Computed volume per atom, minimum direct gap, effective electron mass and effective hole mass across crystals of space group Amm2 that contain phosphorus

This page gives calculated volume per atom, minimum direct gap, effective electron mass and effective hole mass for 10 crystals of space group Amm2 that contain phosphorus. The calculations were done in VASP at the PBE level.

```
crystal,volume per atom (Å³),minimum direct gap (eV),electron mass (mₑ),hole mass (mₑ)
SiPN3,11.0,1.55,0.5,0.743
Al4SbP3,23.0,0.53,0.3,0.263
K6SbPTe8,39.8,0.32,0.5,1.079
Ga4AsP3,21.5,1.10,0.1,0.159
Al4Sb3P,27.7,0.32,0.1,0.181
AlIn3P4,24.9,0.93,0.1,0.175
Li5PS4Cl2,18.9,2.81,1.3,1.496
GePN3,12.1,1.07,0.4,0.852
Ag5PS4Cl2,22.2,1.62,0.2,1.425
AlGa3As3P,22.9,0.69,0.1,0.125
```

Crystals that contain antimony (3 of them) have a mean minimum direct gap of 0.39 eV, compared with 1.40 eV for the others. There is a rough trend that the volume per atom is smaller where the minimum direct gap is larger. The trend breaks for Ag5PS4Cl2 and GePN3. Ag5PS4Cl2 has a minimum direct gap of 1.62 eV and GePN3 one of 1.07 eV, yet the volume per atom is 22.2 Å³ for Ag5PS4Cl2 and 12.1 Å³ for GePN3, so larger for Ag5PS4Cl2.

A word of caution: some of these crystals exist only on paper, and calculations of this kind can't tell us which ones can be made.